Crystals that contain magnesium and their calculated effective hole mass, mean nearest-neighbour distance and band gap

Table 1 gives calculated values of effective hole mass, mean nearest-neighbour distance and band gap for 13 crystals that contain magnesium. The calculations used vdW-DF-C09 and were run in SIESTA 5.4.2. Mean atomic masses are fixed by the composition. They do not depend on the calculations.

| crystal | structure | mean atomic mass (u) | hole mass (mₑ) | mean nearest-neighbour distance (Å) | band gap (eV) |
|---|---|---|---|---|---|
| MgPb2TeSe2 | P-3m1 | 120.71 | 0.211 | 2.984 | 0.51 |
| MgZn5Te3S3 | P31m | 69.18 | 0.275 | 2.425 | 0.30 |
| Mg4SnTeSe4 | R3m | 65.94 | 0.626 | 2.804 | 0.63 |
| Mg2Zn4Te3S3 | Cm | 65.76 | 0.335 | 2.436 | 0.81 |
| MgSn7O8 | R3m | 61.45 | 1.856 | 2.199 | 0.79 |
| Mg4Zn2Te3S3 | Cm | 58.91 | 0.440 | 2.472 | 1.21 |
| Mg2SeS | P3m1 | 39.91 | 0.794 | 2.505 | 2.64 |
| MgZn3Ge2O8 | R-3m | 35.26 | 1.201 | 1.893 | 1.49 |
| CsKMg2F6 | Fm-3m | 33.46 | 1.176 | 2.227 | 6.70 |
| MgZnO2 | Ima2 | 30.42 | 0.776 | 1.980 | 1.83 |
| Mg2GeO4 | spinel | 26.46 | 0.875 | 1.889 | 2.89 |
| MgAlGaO4 | R3m | 26.43 | 0.977 | 1.938 | 2.81 |
| MgSc2SiO6 | P-6m2 | 23.83 | 1.642 | 1.884 | 1.95 |

The effective hole mass ranges from 0.211 mₑ for MgPb2TeSe2 to 1.856 mₑ for MgSn7O8. The data show a tendency for the mean nearest-neighbour distance and the effective hole mass to move in opposite directions. A crystal with a larger mean nearest-neighbour distance mostly has a smaller effective hole mass.

One exception concerns MgSn7O8 and Mg2GeO4. Of the two, MgSn7O8 has the larger mean nearest-neighbour distance, at 2.199 Å compared with 1.889 Å. Its effective hole mass of 1.856 mₑ is nevertheless larger than the 0.875 mₑ found for Mg2GeO4. A further exception is Mg4SnTeSe4, which has a larger mean nearest-neighbour distance than MgZn5Te3S3 (2.804 Å against 2.425 Å). Its effective hole mass, however, is larger, at 0.626 mₑ against 0.275 mₑ. A similar mean nearest-neighbour distance does not imply a similar effective hole mass. Mg2GeO4 and MgSc2SiO6 have mean nearest-neighbour distances of 1.889 Å and 1.884 Å but effective hole masses of 0.875 mₑ and 1.642 mₑ.